**Table of maximum gap near the Fermi level and maximum shift of a host atom for point defects in crystals that contain silicon**

The values below are calculated, not measured. They give the maximum gap near the Fermi level and maximum shift of a host atom of 18 point defects in crystals that contain silicon, from PBEsol runs in VASP.

| crystal | crystal structure | defect | max. gap near the Fermi level (eV) | max. shift of a host atom (Å) |
|---|---|---|---|---|
| CdCu2SiSe4 | I-4 | Cu vacancy (site 2 of 2), cell of 31 atoms | 0.7 | 0.2 |
| Si3Ge2C5 | R3m | C vacancy (site 2 of 5), cell of 39 atoms | 0.3 | 0.2 |
| SiGe2SnO8 | P2 | O vacancy (next to 2 Ge and 1 Sn), cell of 23 atoms | 1.2 | 0.2 |
| SiGeSnN4 | Cc | Li interstitial, cell of 29 atoms | 1.5 | 0.2 |
| Si2Ge3SnN8 | Imm2 | Sn-on-Si antisite, cell of 28 atoms | 2.0 | 0.2 |
| SiGeS2O2 | C2 | Si-on-Ge antisite (next to 4 O), cell of 24 atoms | 2.3 | 0.2 |
| SiO2 | C2/c | O vacancy (site 3 of 5), cell of 23 atoms | 4.7 | 0.2 |
| Si5GeN8 | Pm | Ar interstitial, cell of 29 atoms | 3.9 | 0.3 |
| Mg2SiGeN4 | Pc | Mg vacancy (site 1 of 2), cell of 31 atoms | 2.9 | 0.3 |
| LiGaSiO4 | C2/m | O vacancy (4-fold site), cell of 27 atoms | 2.6 | 0.3 |
| Hf2SiSnO8 | I-4m2 | Hf vacancy (4-fold site), cell of 23 atoms | 2.7 | 0.3 |
| Li2SiO3 | Cmc2_1 | O vacancy (2-fold site), cell of 35 atoms | 4.6 | 0.3 |
| Hf2Si3C5 | P3m1 | Si-on-C antisite (site 4 of 5), cell of 30 atoms | 0.7 | 0.3 |
| Cs2SiAs2 | Ibam | Li interstitial, cell of 31 atoms | 0.8 | 0.5 |
| Si3SnO8 | Cmmm | O vacancy (next to 2 Si and 1 Sn), cell of 23 atoms | 2.8 | 0.5 |
| SrCaSi | Pnma | Ca interstitial, cell of 25 atoms | 0.4 | 0.6 |
| Si2GeSnO8 | Cmm2 | O interstitial, cell of 25 atoms | 2.7 | 0.6 |
| ScInSi2O7 | C2 | Si vacancy, cell of 32 atoms | 2.8 | 1.3 |

We see no clear link between the maximum gap near the Fermi level and the maximum shift of a host atom in these data. The maximum gap near the Fermi level averages 2.9 eV over the 9 crystals that contain oxygen. Over the other crystals it averages 1.5 eV. The maximum gap near the Fermi level ranges from 0.3 eV for the C vacancy in Si3Ge2C5 to 4.7 eV for the O vacancy in SiO2.